For 17 crystals of the Cu3Au type, the table gives the longitudinal speed of sound, transverse speed of sound and lattice parameter a obtained from PBEsol calculations in the unnamed code.

```
crystal  longitudinal speed of sound (km/s)  transverse speed of sound (km/s)  a (Å)
ZrAl3                                  6.95                               4.1  4.071
PdRu3                                  6.61                               3.8  3.788
Rh3Mo                                  6.60                               3.7  3.810
Mg3Al                                  6.28                               3.5  4.356
CuRu3                                  6.13                               3.2  3.735
Ti3Zn                                  5.96                               3.2  3.960
Ni3Pd                                  5.87                               3.1  3.587
AlCu3                                  5.46                               2.7  3.632
Ni3Pt                                  5.29                               2.8  3.601
FePd3                                  5.24                               2.7  3.827
AlPt3                                  4.77                               2.5  3.874
GaPt3                                  4.51                               2.3  3.890
PdPt3                                  4.34                               1.9  3.904
InPt3                                  4.25                               2.0  3.993
CoAg3                                  4.18                               1.9  3.939
LaGa3                                  4.13                               2.3  4.395
LiCd3                                  3.11                               1.5  4.259
```

The longitudinal speed of sound ranges from 3.11 km/s for LiCd3 to 6.95 km/s for ZrAl3. In general, a higher longitudinal speed of sound goes with a higher transverse speed of sound in this table.

The tendency does not hold for PdPt3 and LaGa3. Of the two, PdPt3 has the higher longitudinal speed of sound (4.34 km/s against 4.13 km/s), while its transverse speed of sound is lower: 1.9 km/s against 2.3 km/s. For AlPt3 4.77 km/s, GaPt3 4.51 km/s, InPt3 4.25 km/s, which differ only in one element taken further down its group, the longitudinal speed of sound goes down at each step.